This table contains calculated transverse speed of sound, maximum zone-centre phonon frequency without LO shift and bulk modulus for 6 crystals of space group P4/mmm that contain antimony. Method: PBE. Code: unnamed code.

```json
[
  {"crystal": "ScPb2SbO6", "transverse speed of sound (km/s)": 3.09, "max. phonon at Γ, no LO shift (cm⁻¹)": 742.90, "bulk modulus (GPa)": 140.8},
  {"crystal": "Sr2GaSbO6", "transverse speed of sound (km/s)": 3.85, "max. phonon at Γ, no LO shift (cm⁻¹)": 701.85, "bulk modulus (GPa)": 138.8},
  {"crystal": "GaPb2SbO6", "transverse speed of sound (km/s)": 2.84, "max. phonon at Γ, no LO shift (cm⁻¹)": 663.14, "bulk modulus (GPa)": 144.3},
  {"crystal": "Li2MgSb", "transverse speed of sound (km/s)": 2.97, "max. phonon at Γ, no LO shift (cm⁻¹)": 335.92, "bulk modulus (GPa)": 35.8},
  {"crystal": "K2TaSbO6", "transverse speed of sound (km/s)": 4.38, "max. phonon at Γ, no LO shift (cm⁻¹)": 769.20, "bulk modulus (GPa)": 163.6},
  {"crystal": "YCd4SbO4", "transverse speed of sound (km/s)": 2.00, "max. phonon at Γ, no LO shift (cm⁻¹)": 450.56, "bulk modulus (GPa)": 75.4}
]
```

Extremes of maximum zone-centre phonon frequency without LO shift: maximum 769.20 cm⁻¹ (K2TaSbO6), minimum 335.92 cm⁻¹ (Li2MgSb). Crystals with a higher maximum zone-centre phonon frequency without LO shift tend to have a higher bulk modulus. Counter to this, ScPb2SbO6 combines a higher maximum zone-centre phonon frequency without LO shift than GaPb2SbO6 (742.90 cm⁻¹ against 663.14 cm⁻¹) with a lower bulk modulus (140.8 GPa against 144.3 GPa).